Results for crystals of space group P4/nmm: net spin moment per atom and density of states near the Fermi level

Listed here are the net spin moment per atom and density of states near the Fermi level of 8 crystals of space group P4/nmm, as obtained from PBE calculations run in CP2K. The crystal structures had been relaxed with PBEsol before these calculations. Unlike the other columns, the mean atomic mass is taken from the formula, not from the calculations.

| crystal | mean atomic mass (u) | net moment per atom (μB) | DOS within 0.2 eV of the Fermi level (states/eV per atom) |
|---|---|---|---|
| CeRuPO | 72.04 | 0.25 | 0.27 |
| LaCrPO | 59.47 | 0.57 | 0.30 |
| LaCrAsO | 70.46 | 0.60 | 0.31 |
| MnAlGe | 51.52 | 0.63 | 0.47 |
| CaMnSi | 41.03 | 0.66 | 0.71 |
| LaCrSbO | 82.17 | 0.67 | 0.38 |
| LaCrBiO | 103.97 | 0.74 | 0.52 |
| MnCdBi2 | 146.33 | 0.88 | 0.64 |

- Of the crystals in the table, CaMnSi has the highest density of states near the Fermi level (0.71 states/eV per atom) and CeRuPO the lowest (0.27 states/eV per atom).
- On the whole, a higher density of states near the Fermi level goes together with a larger net spin moment per atom in this table.
- One exception is CaMnSi. Its density of states near the Fermi level is higher than that of LaCrBiO (0.71 states/eV per atom against 0.52 states/eV per atom), and still its net spin moment per atom, at 0.66 μB, is smaller than that of LaCrBiO, at 0.74 μB.
- Going down a group in the series LaCrPO 0.30 states/eV per atom, LaCrAsO 0.31 states/eV per atom, LaCrSbO 0.38 states/eV per atom, LaCrBiO 0.52 states/eV per atom, the density of states near the Fermi level increases at every step.